### Table of mean nearest-neighbour distance and surface energy for films that contain carbon

We calculated the mean nearest-neighbour distance and surface energy of 12 films that contain carbon with PET-OMat-S in UPET 0.3.1, and the table summarizes the results.

<table>
<tr><th>crystal</th><th>crystal structure</th><th>film</th><th>mean nearest-neighbour distance (Å)</th><th>surface energy (J/m²)</th></tr>
<tr><td>TiSiC2(11-20)</td><td>P3m1</td><td>8.0 Å</td><td>1.8991</td><td>1.9</td></tr>
<tr><td>Ti8CN3(100)</td><td>Cmmm</td><td>3.5 Å</td><td>2.0446</td><td>2.3</td></tr>
<tr><td>WMo2C3(010)</td><td>Cm</td><td>8.7 Å</td><td>2.1218</td><td>3.5</td></tr>
<tr><td>BPC2(110)</td><td>P222_1</td><td>8.6 Å</td><td>1.6418</td><td>1.7</td></tr>
<tr><td>Ta2CN(110)</td><td>Cmc2_1</td><td>12.4 Å</td><td>2.1756</td><td>2.6</td></tr>
<tr><td>TiTaC2(10-10)</td><td>R-3m</td><td>4.5 Å</td><td>2.0398</td><td>3.7</td></tr>
<tr><td>ZrCrCN(11-20)</td><td>P3m1</td><td>6.0 Å</td><td>1.9287</td><td>1.0</td></tr>
<tr><td>Si2Ge2SnC(010)</td><td>Imm2</td><td>5.8 Å</td><td>2.2432</td><td>0.9</td></tr>
<tr><td>Si4GeC(010)</td><td>Imm2</td><td>7.3 Å</td><td>2.1585</td><td>1.3</td></tr>
<tr><td>Si6Ge2SnC3(010)</td><td>Cm</td><td>10.8 Å</td><td>2.0292</td><td>1.2</td></tr>
<tr><td>TiWC2(11-20)</td><td>R-3m</td><td>4.5 Å</td><td>2.0994</td><td>2.8</td></tr>
<tr><td>SiPbC2(11-20)</td><td>P3m1</td><td>3.4 Å</td><td>1.9225</td><td>0.8</td></tr>
</table>

Sorting the table by surface energy does not bring the mean nearest-neighbour distance into any recognizable order. The mean surface energy is 1.2 J/m² for the 5 crystals that contain silicon and 2.5 J/m² for all others.